# Work function, net spin moment per atom and density of states near the Fermi level of films that contain manganese

Below are 9 films that contain manganese with their work function, net spin moment per atom and density of states near the Fermi level. I computed every value in SIESTA 5.4.2 at the PBE level. All structures come from an earlier relaxation with PBEsol, and I used them as they were.

| crystal | crystal structure | film | work function (eV) | net moment per atom (μB) | DOS within 0.2 eV of the Fermi level (states/eV per atom) |
|---|---|---|---|---|---|
| LiMnAs(100) | P4/nmm | 9.6 Å | 3.178 | 0.79 | 0.51 |
| MnSb(11-20) | NiAs type | 6.0 Å | 4.148 | 1.70 | 0.64 |
| CaMn2Ge2(100) | I4/mmm | 5.9 Å | 3.405 | 1.05 | 0.67 |
| MnAl2ReSn2(001) | P-4m2 | 12.2 Å | 4.328 | 0.47 | 0.39 |
| Mn2ZnNi(110) | P4/mmm | 4.1 Å | 4.072 | 2.06 | 0.67 |
| LaMn2Si2(101) | I4/mmm | 7.4 Å | 4.164 | 0.89 | 0.80 |
| MnSe(001) | rock salt | 7.9 Å | 4.156 | 2.36 | 0.32 |
| CaMnBi2(100) | P4/nmm | 6.8 Å | 3.310 | 0.62 | 0.68 |
| Mn3AuPd2(010) | Cmmm | 18.1 Å | 4.101 | 2.16 | 0.63 |

The net spin moment per atom ranges from 0.47 μB for MnAl2ReSn2(001) up to 2.36 μB for MnSe(001). The net spin moment per atom and the density of states near the Fermi level appear unrelated in this set of crystals.